## Comparison of crystals of space group C2/m by band gaps

Below are the band gaps of 8 crystals of space group C2/m, obtained from PBEsol calculations in ABINIT. Unlike the other columns, the mean atomic mass comes from the formula, not from the calculations.

\begin{tabular}{lrr}
\hline
crystal & band gap (eV) & mean atomic mass (u) \\
\hline
Sc2O3 & 3.511 & 27.6 \\
TaNbW2 & 0.000 & 160.4 \\
AgAuPt2 & 0.000 & 173.8 \\
BiSbS3 & 0.000 & 85.4 \\
BiSbTe4 & 0.000 & 140.2 \\
BaGeP2O8 & 4.425 & 33.3 \\
Ta2O5 & 3.144 & 63.1 \\
CaZnO2 & 2.513 & 34.4 \\
\hline
\end{tabular}

A mean band gap of 3.398 eV is found for the 4 crystals that contain oxygen, compared with 0.000 eV for all others. The band gap broadly decreases as the mean atomic mass increases across the table. Compared with Sc2O3, BaGeP2O8 has a higher mean atomic mass (33.3 u against 27.6 u) but a larger band gap (4.425 eV against 3.511 eV), contrary to the trend.